The table lists the electron affinity, ionisation energy, band gap and surface energy of 7 films that contain silver, calculated with PBEsol in GPAW.

```json
[
  {"crystal": "In2CuAgS4(100)", "crystal structure": "I-4", "film": "8.4 Å", "electron affinity (eV)": 4.285, "ionisation energy (eV)": 5.071, "band gap (eV)": 0.8, "surface energy (J/m²)": 0.821},
  {"crystal": "Ag5Br2Cl3(100)", "crystal structure": "Immm", "film": "7.8 Å", "electron affinity (eV)": 4.679, "ionisation energy (eV)": 5.632, "band gap (eV)": 1.0, "surface energy (J/m²)": 0.348},
  {"crystal": "AgCl(110)", "crystal structure": "rock salt", "film": "3.9 Å", "electron affinity (eV)": 4.340, "ionisation energy (eV)": 6.039, "band gap (eV)": 1.7, "surface energy (J/m²)": 0.310},
  {"crystal": "Ag2GeTeS2(010)", "crystal structure": "Imm2", "film": "5.9 Å", "electron affinity (eV)": 4.646, "ionisation energy (eV)": 5.039, "band gap (eV)": 0.4, "surface energy (J/m²)": 0.277},
  {"crystal": "Ag2SO4(010)", "crystal structure": "Fddd", "film": "8.5 Å", "electron affinity (eV)": 4.861, "ionisation energy (eV)": 6.126, "band gap (eV)": 1.3, "surface energy (J/m²)": 0.243},
  {"crystal": "Ag2Se(010)", "crystal structure": "Cmcm", "film": "3.9 Å", "electron affinity (eV)": 3.822, "ionisation energy (eV)": 5.159, "band gap (eV)": 1.3, "surface energy (J/m²)": 0.186},
  {"crystal": "AgHF2(11-20)", "crystal structure": "R-3m", "film": "7.4 Å", "electron affinity (eV)": 4.180, "ionisation energy (eV)": 6.012, "band gap (eV)": 1.8, "surface energy (J/m²)": 0.179}
]
```

Crystals with a higher ionisation energy tend to have a larger band gap as well. The trend does not hold for Ag2SO4(010) and AgHF2(11-20). Although the ionisation energy of Ag2SO4(010) is higher (6.126 eV compared with 6.012 eV), its band gap is smaller, at 1.3 eV against 1.8 eV. The largest band gap in the set belongs to AgHF2(11-20), at 1.8 eV, while Ag2GeTeS2(010) has the smallest band gap, at 0.4 eV.